# Calculated density and volume per atom for crystals of space group Pm-3m

The values below were calculated, not measured. They cover density and volume per atom for 8 crystals of space group Pm-3m and were obtained with revPBE in VASP. The mean atomic mass was not calculated but followed from the formula.

```
crystal  mean atomic mass (u)  density (g/cm³)  volume per atom (Å³)
Ru                        101             10.5                  16.0
Pb                        207              9.7                  35.3
In                        115              6.2                  30.6
V                          51              5.7                  15.0
Ti3AlC                     37              4.1                  14.8
C                          12              3.6                   5.6
Sc                         45              2.7                  27.2
Rb                         85              1.3                 107.7
```

On the whole, a larger volume per atom went with a higher mean atomic mass in this table. Rb and In did not fit the tendency. Rb had the larger volume per atom, 107.7 Å³ against 30.6 Å³, and still the lower mean atomic mass, 85 u against 115 u.